**Calculated band gap, surface energy, mean nearest-neighbour distance and ionisation energy for films that contain barium**

Let's start with the table. It holds the band gap, surface energy, mean nearest-neighbour distance and ionisation energy of 9 films that contain barium, all computed with r2SCAN in VASP 6.6.1.

\begin{tabular}{lrrrrrr}
\hline
crystal & crystal structure & film & band gap (eV) & surface energy (J/m²) & mean nearest-neighbour distance (Å) & ionisation energy (eV) \\
\hline
CsBaI3(010) & Pnma & 5.2 Å & 4.716 & 0.1 & 3.446 & 6.6 \\
BaCl2(111) & fluorite & 4.2 Å & 5.885 & 0.2 & 3.194 & 7.4 \\
BaSe(001) & rock salt & 13.3 Å & 2.359 & 0.3 & 3.266 & 4.4 \\
BaO(001) & rock salt & 11.0 Å & 2.466 & 0.4 & 2.582 & 3.2 \\
BaO2(110) & I4/mmm & 13.3 Å & 2.790 & 0.5 & 1.889 & 3.4 \\
Ba2S3(110) & I4\_1md & 6.2 Å & 2.047 & 0.5 & 2.659 & 4.1 \\
BaCuO2(001) & Cmcm & 8.0 Å & 0.759 & 0.6 & 2.056 & 3.7 \\
BaS(11-20) & NiAs type & 10.9 Å & 2.174 & 0.7 & 3.093 & 4.1 \\
BaAgAs(11-20) & P6\_3/mmc & 6.8 Å & 0.185 & 0.8 & 2.809 & 3.7 \\
\hline
\end{tabular}

- Of all the crystals here, BaCl2(111) has the largest band gap, at 5.885 eV, and BaAgAs(11-20) has the smallest, at 0.185 eV.
- Roughly speaking, the crystals with the larger band gap are the ones with the lower surface energy, though there are exceptions.
- BaO2(110) and BaSe(001) go against the trend. BaO2(110) has the larger band gap of the two (2.790 eV versus 2.359 eV), but its surface energy of 0.5 J/m² is higher than the 0.3 J/m² we get for BaSe(001).